Results for point defects in crystals that contain silicon: change in volume per atom and distance to the site's neighbours

In this round I calculated change in volume per atom and distance to the site's neighbours for 13 point defects in crystals that contain silicon using VASP with PBE, and I list the values here.

| crystal | crystal structure | defect | change in volume (%) | mean distance to neighbours (Å) |
|---|---|---|---|---|
| Si7C | P-43m | As-doped, cell of 32 atoms | 4.00 | 2.50 |
| FeSi | P2_13 | Sn-doped, cell of 32 atoms | 3.94 | 2.67 |
| Ge2SiN4 | P2_1/m | Al-doped, cell of 28 atoms | 1.74 | 1.86 |
| Co8Si7Ge | R3 | 6.25% Ru | 1.53 | 2.61 |
| Cr3Si | Pm-3n | 25% Ga | 1.31 | 2.56 |
| NiRuSi2 | Pmn2_1 | 12.5% Al | 1.02 | 2.53 |
| Si5Ge4C | I-4m2 | 10% Ga | 0.71 | 2.43 |
| Si7Sn | R3m | In-doped, cell of 32 atoms | -0.30 | 2.55 |
| TiSi2 | Fddd | W-doped, cell of 36 atoms | -0.50 | 2.69 |
| Si3Ge | Pm | P-doped, cell of 24 atoms | -0.70 | 2.39 |
| HfTi3Si4 | Pm | W-doped, cell of 32 atoms | -1.51 | 2.64 |
| Si3GeSn2 | P3m1 | 25% P | -6.05 | 2.39 |
| LaSi | Cmcm | 25% Zr | -7.18 | 3.33 |

Knowing the change in volume per atom of a crystal here tells me little about its distance to the site's neighbours.